Crystals with the zinc-blende structure and their volume per atom, band gap and maximum zone-centre phonon frequency without LO shift

The table that follows gathers 10 crystals with the zinc-blende structure together with their volume per atom, band gap and maximum zone-centre phonon frequency without LO shift. The values are not measured but calculated, with vdW-DF-cx as implemented in SIESTA. The mean atomic mass is derived from the formula of each crystal and not from the calculations.

```
crystal  volume per atom (Å³)  band gap (eV)  max. phonon at Γ, no LO shift (cm⁻¹)  mean atomic mass (u)
GaN                     11.66           1.65                                533.04                    42
GaP                     20.83           1.57                                351.81                    50
SiC                     10.57           1.33                                803.14                    20
SiGe                    21.95           0.64                                407.64                    50
TiGe                    24.51           0.24                                241.93                    60
InSb                    35.57           0.00                                176.86                   118
GaSb                    29.51           0.00                                223.92                    96
GeSn                    29.61           0.00                                232.80                    96
InAs                    29.09           0.00                                210.16                    95
GaGe                    23.99           0.00                                187.61                    71
```

The largest volume per atom in the table belongs to InSb and the smallest to SiC. By and large, volume per atom and mean atomic mass move in the same direction in this table. Consider TiGe and GaGe. The volume per atom is 24.51 Å³ for TiGe and 23.99 Å³ for GaGe, so TiGe has the larger volume per atom. Its mean atomic mass, however, is lower: 60 u, as against 71 u.